In this section we look at 7 carbon-doped crystals, whose gap between filled and empty levels and maximum atomic spin moment were calculated with HSE06@PBE in GPAW and are given in the table below. The starting point for these calculations was a set of structures already relaxed with PBE.

```
crystal    crystal structure                     defect  gap between filled and empty levels (eV)  max. spin moment of an atom (μB)
Si5GeN8                  I-4  C-doped, cell of 28 atoms                                     2.274                             0.229
Si2GeN4                   Cc  C-doped, cell of 28 atoms                                     2.229                             0.220
SiGeN2O                   Cm  C-doped, cell of 30 atoms                                     2.727                             0.256
Si3Ge3N8                  Cc  C-doped, cell of 28 atoms                                     2.286                             0.251
AlN                 wurtzite  C-doped, cell of 48 atoms                                     1.353                             0.174
ZnAl6SiN8                 Pm  C-doped, cell of 32 atoms                                     1.499                             0.171
GeSn2N4                   Pm  C-doped, cell of 28 atoms                                     1.409                             0.247
```

Of the crystals in the table, C-doped SiGeN2O has the largest gap between filled and empty levels, 2.727 eV, and C-doped AlN the smallest, 1.353 eV. We can see a general tendency here: where the gap between filled and empty levels is larger, the maximum atomic spin moment is mostly larger as well. C-doped Si2GeN4 is one case that doesn't fit. Its gap between filled and empty levels of 2.229 eV is larger than the 1.409 eV of C-doped GeSn2N4. Its maximum atomic spin moment of 0.220 μB is smaller than the 0.247 μB of C-doped GeSn2N4.